The table lists the density of states near the Fermi level and substitution energy of 17 point defects in crystals that contain aluminium, calculated with PBE in VASP 6.6.1.

| crystal | crystal structure | defect | DOS within 0.4 eV of the Fermi level (states/eV per atom) | substitution energy (eV) |
|---|---|---|---|---|
| AlGa2PN2 | P3m1 | C-doped, cell of 36 atoms | 0.07 | 0.9 |
| Ta3AlC2 | P6_3/mmc | N-doped, cell of 48 atoms | 0.22 | -0.4 |
| SrAl4 | I4/mmm | Ca-doped, cell of 25 atoms | 0.30 | 0.2 |
| BaAl9Fe2 | P6/mmm | Ga-doped, cell of 24 atoms | 0.30 | 1.7 |
| ZnAl | R-3m | In-doped, cell of 32 atoms | 0.32 | 0.6 |
| TiAl6W | C2/m | Sn-doped, cell of 24 atoms | 0.34 | 1.4 |
| CaAl2InAs | P3m1 | Si-doped, cell of 30 atoms | 0.37 | 0.5 |
| HfTa2AlC2 | P-6m2 | Sn-doped, cell of 36 atoms | 0.37 | 0.6 |
| Al4Ni3Pt | P4/mmm | Cu-doped, cell of 32 atoms | 0.38 | 0.8 |
| NbAl6Mo | P4/mmm | Ge-doped, cell of 32 atoms | 0.38 | 0.9 |
| Al8CoCuRu2 | P4/mmm | Pd-doped, cell of 48 atoms | 0.40 | 0.4 |
| TiTaAl4 | Amm2 | W-doped, cell of 36 atoms | 0.46 | 0.8 |
| TiAl2 | I4_1/amd | Pb-doped, cell of 24 atoms | 0.49 | 1.7 |
| TaAl3 | Cu3Au type | Au-doped, cell of 32 atoms | 0.56 | -0.8 |
| Cr2Al | I4/mmm | Sn-doped, cell of 27 atoms | 0.80 | 1.2 |
| NbAl2Ni | I-4m2 | Hg-doped, cell of 36 atoms | 0.81 | 1.7 |
| TiTaAl2 | P2/m | Ge-doped, cell of 36 atoms | 0.87 | -0.2 |

A mean substitution energy of 0.0 eV holds for the 5 crystals that contain tantalum. The rest average 1.0 eV. Knowing the density of states near the Fermi level of a crystal in this table says little about its substitution energy. All defects are treated as neutral. Their energies refer to exchange of atoms with the pure elements.